Calculated lattice parameter c, longitudinal speed of sound and mean nearest-neighbour distance of crystals of space group R-3

For 7 crystals of space group R-3, the lattice parameter c, longitudinal speed of sound and mean nearest-neighbour distance given below were calculated with r2SCAN+rVV10, using the unnamed code.

| crystal | c (Å) | longitudinal speed of sound (km/s) | mean nearest-neighbour distance (Å) |
|---|---|---|---|
| In2O3 | 15.03 | 5.8 | 2.1140 |
| ScInO3 | 14.35 | 7.1 | 2.0731 |
| La2MnCdO6 | 13.35 | 5.5 | 2.0272 |
| MgGeO3 | 13.70 | 8.2 | 1.8904 |
| MnNiO3 | 13.46 | 8.0 | 1.8887 |
| MgCoO3 | 13.47 | 8.3 | 1.8825 |
| Al2O3 | 13.37 | 10.3 | 1.8432 |

- The table shows a tendency for the mean nearest-neighbour distance and the longitudinal speed of sound to vary in opposite directions.
- Contrary to this tendency, the longitudinal speed of sound of In2O3 (5.8 km/s) is higher than that of La2MnCdO6 (5.5 km/s), even though the mean nearest-neighbour distance of In2O3 (2.1140 Å) is larger than that of La2MnCdO6 (2.0272 Å).
- The longitudinal speed of sound is highest for Al2O3, at 10.3 km/s, and lowest for La2MnCdO6, at 5.5 km/s.